## Computed densities for a set of crystals of two elements

We start with 13 crystals of two elements. Their densities were calculated with MS-PBEl in VASP, and the table shows the results. The column with the mean atomic mass follows from the formula alone, not from the calculations.

```json
[
  {"crystal": "Si5C7", "structure": "Pm", "density (g/cm³)": 3.31, "mean atomic mass (u)": 18.71},
  {"crystal": "CrB2", "structure": "P6/mmm", "density (g/cm³)": 5.17, "mean atomic mass (u)": 24.54},
  {"crystal": "CaF2", "structure": "rutile", "density (g/cm³)": 2.57, "mean atomic mass (u)": 26.02},
  {"crystal": "TiN", "structure": "rock salt", "density (g/cm³)": 5.36, "mean atomic mass (u)": 30.94},
  {"crystal": "Al2Co", "structure": "antifluorite", "density (g/cm³)": 4.21, "mean atomic mass (u)": 37.63},
  {"crystal": "FeSi", "structure": "CsCl type", "density (g/cm³)": 6.81, "mean atomic mass (u)": 41.97},
  {"crystal": "V2Ga", "structure": "I4/mmm", "density (g/cm³)": 6.88, "mean atomic mass (u)": 57.20},
  {"crystal": "NbS", "structure": "P6_3/mmc", "density (g/cm³)": 5.52, "mean atomic mass (u)": 62.48},
  {"crystal": "TaB2", "structure": "P6/mmm", "density (g/cm³)": 12.28, "mean atomic mass (u)": 67.52},
  {"crystal": "WB2", "structure": "P6/mmm", "density (g/cm³)": 12.96, "mean atomic mass (u)": 68.49},
  {"crystal": "AlPd4", "structure": "I4/m", "density (g/cm³)": 10.37, "mean atomic mass (u)": 90.53},
  {"crystal": "AlPt", "structure": "CsCl type", "density (g/cm³)": 12.84, "mean atomic mass (u)": 111.03},
  {"crystal": "Pt3Si2", "structure": "P-3m1", "density (g/cm³)": 13.59, "mean atomic mass (u)": 128.28}
]
```

The density ranges from 2.57 g/cm³ for CaF2 up to 13.59 g/cm³ for Pt3Si2. Crystals with a higher mean atomic mass tend to have a higher density as well, although the trend is not strict. Look at CaF2 and Si5C7 to see that the rule is not strict: CaF2 has a higher mean atomic mass (26.02 u against 18.71 u), but a lower density (2.57 g/cm³ against 3.31 g/cm³). Although the atoms of CaF2 are heavier than those of Si5C7, CaF2 is the less dense crystal. This is because each atom occupies more space, 16.8 Å³ compared with 9.4 Å³. Density depends only on mass and volume per atom, so the larger volume more than makes up for the heavier atoms.